Table of densities of states near the Fermi level: crystals that contain molybdenum

This table holds calculated densities of states near the Fermi level for 13 crystals that contain molybdenum. The calculations were done in the unnamed plane-wave code at the HSE06 level. Before these calculations, all structures were relaxed with r2SCAN. Mind that the mean atomic mass is not calculated here. It is fixed by the chemical formula.

```
crystal   structure  DOS within 0.2 eV of the Fermi level (states/eV per atom)  mean atomic mass (u)
Hf2Mo        I4/mmm                                                       0.99                   151
WMo          P4/nmm                                                       0.40                   140
Pd2Mo          Immm                                                       0.50                   103
FeMo         P4/nmm                                                       0.46                    76
Mo2Si         P-62m                                                       0.42                    73
V2Mo         I4/mmm                                                       0.99                    66
Ti3Cu2Mo      P-3m1                                                       0.90                    61
ZrMoN2        P-6m2                                                       0.30                    54
Ti3MoSi2      P-3m1                                                       0.50                    49
Ti3MoSi4       Pmm2                                                       0.32                    44
VMoN2         P-6m2                                                       0.40                    44
MoSiC2          R3m                                                       0.26                    37
MoSi3C4        P3m1                                                       0.12                    29
```

Averaged over the 5 crystals that contain silicon, the density of states near the Fermi level is 0.32 states/eV per atom. The remaining crystals give a mean of 0.62 states/eV per atom. There is a tendency for the mean atomic mass to be higher when the density of states near the Fermi level is higher. One exception is Ti3Cu2Mo. Its density of states near the Fermi level is higher than that of WMo (0.90 states/eV per atom against 0.40 states/eV per atom), and still its mean atomic mass, at 61 u, is lower than that of WMo, at 140 u.